Crystals that contain germanium, elastic constant C33 and elastic constant C11

Below are elastic constant C33 and elastic constant C11 of 8 crystals that contain germanium, calculated with MACE-MPA-0 using MACE 0.3.16.

| crystal | structure | C33 (GPa) | C11 (GPa) |
|---|---|---|---|
| GePb9 | R3m | 39.32 | 37 |
| Si6GeSn | P-42m | 119.86 | 117 |
| KAlGeO4 | P6_3 | 159.78 | 90 |
| HfGeO4 | P-4m2 | 162.65 | 272 |
| Pd2IrRuGe2 | P4/nmm | 224.09 | 165 |
| TaCo6SiGe | P-6 | 251.73 | 318 |
| CoPdGe | P6_3/mmc | 266.28 | 125 |
| Hf2Co4SiGe | P4/mmm | 312.62 | 262 |

At 312.62 GPa, the elastic constant C33 of Hf2Co4SiGe is the highest here. The elastic constant C33 of GePb9, 39.32 GPa, is the lowest. Where the elastic constant C33 is higher, the elastic constant C11 is mostly higher as well. CoPdGe and HfGeO4 go against this: CoPdGe has the higher elastic constant C33 (266.28 GPa vs 162.65 GPa), yet its elastic constant C11 is lower (125 GPa vs 272 GPa). A further case is Hf2Co4SiGe, whose elastic constant C33 of 312.62 GPa is higher than the 251.73 GPa of TaCo6SiGe, even though its elastic constant C11 of 262 GPa is lower than the 318 GPa of TaCo6SiGe. KAlGeO4 and HfGeO4 have nearly the same elastic constant C33 (159.78 GPa, 162.65 GPa) but clearly different elastic constant C11: 90 GPa vs 272 GPa.